With SevenNet 0.13.0, the maximum zone-centre phonon frequency without LO shift, minimum optical phonon frequency and mean nearest-neighbour distance were computed at the SevenNet-0 level for 11 crystals of three elements, which are collected in the following table.

\begin{tabular}{lrrr}
\hline
crystal & max. phonon at Γ, no LO shift (cm⁻¹) & min. optical phonon at Γ (cm⁻¹) & mean nearest-neighbour distance (Å) \\
\hline
Ga3As2P (P3m1) & 340.00 & 59 & 2.4289 \\
Au2O3F (R-3m) & 521.42 & -148 & 2.1214 \\
Re2MoO9 (Cmmm) & 728.30 & -54 & 1.8951 \\
TaAuO4 (P2/c) & 796.79 & 36 & 1.9454 \\
ZnGeTe2 (R-3m) & 140.75 & -60 & 2.9226 \\
Ta2NbN3 (P3) & 614.76 & 91 & 2.1042 \\
TiNbSi4 (P2\_1/m) & 348.66 & 76 & 2.5272 \\
VSnS4 (Cmmm) & 328.33 & -96 & 2.3999 \\
Co3Ni3Ru2 (P4mm) & 248.55 & 109 & 2.5149 \\
Zn5Te2S3 (C2) & 245.97 & 62 & 2.4353 \\
HfVFe2 (Heusler) & 173.75 & 151 & 2.6166 \\
\hline
\end{tabular}

Among the listed crystals, the mean nearest-neighbour distance of ZnGeTe2 is largest and that of Re2MoO9 is smallest, with 2.9226 Å and 1.8951 Å respectively. The mean nearest-neighbour distance and the maximum zone-centre phonon frequency without LO shift largely run in opposite directions: the higher the maximum zone-centre phonon frequency without LO shift, the smaller the mean nearest-neighbour distance in most cases. Against this tendency, the mean nearest-neighbour distance of TiNbSi4 (2.5272 Å) is larger than that of VSnS4 (2.3999 Å), even though the maximum zone-centre phonon frequency without LO shift of TiNbSi4 (348.66 cm⁻¹) is higher than that of VSnS4 (328.33 cm⁻¹). It should be understood that a negative frequency in the table represents an imaginary one. Such a mode shows that the structure, as given, is not stable.